### Gap between filled and empty levels and maximum atomic spin moment of fluorine vacancies in crystals that contain fluorine

For 11 fluorine vacancies in crystals that contain fluorine the gap between filled and empty levels and maximum atomic spin moment were computed with PBEsol, using VASP 6.6.1, and the results are listed below.

| crystal | crystal structure | defect | gap between filled and empty levels (eV) | max. spin moment of an atom (μB) |
|---|---|---|---|---|
| LiF | rock salt | F vacancy, cell of 31 atoms | 1.6 | 0.02 |
| Cs2SiF6 | Fm-3m | F vacancy, cell of 35 atoms | 1.4 | 0.20 |
| Li6MgF8 | Fm-3m | F vacancy (5-fold site), cell of 29 atoms | 0.9 | 0.07 |
| Mg3NiF8 | P2/m | F vacancy (site 3 of 4), cell of 23 atoms | 0.7 | 1.39 |
| BaClF | P4/nmm | F vacancy, cell of 23 atoms | 0.4 | 0.03 |
| K2MnF4 | I4/mmm | F vacancy (6-fold site), cell of 27 atoms | 0.4 | 4.54 |
| Tl2SiF6 | Fm-3m | F vacancy, cell of 35 atoms | 0.3 | 0.12 |
| ZrHfN2F2 | P-4m2 | F vacancy, cell of 23 atoms | 0.3 | 0.11 |
| CsF | rock salt | F vacancy, cell of 31 atoms | 0.1 | 0.02 |
| MnFe3F8 | Cmmm | F vacancy (site 1 of 3), cell of 23 atoms | 0.0 | 4.55 |
| Mg3ZnF8 | Cmmm | F vacancy (site 3 of 3), cell of 23 atoms | 0.0 | 0.04 |

Comparing the gap between filled and empty levels with the maximum atomic spin moment across the table, no obvious trend shows up.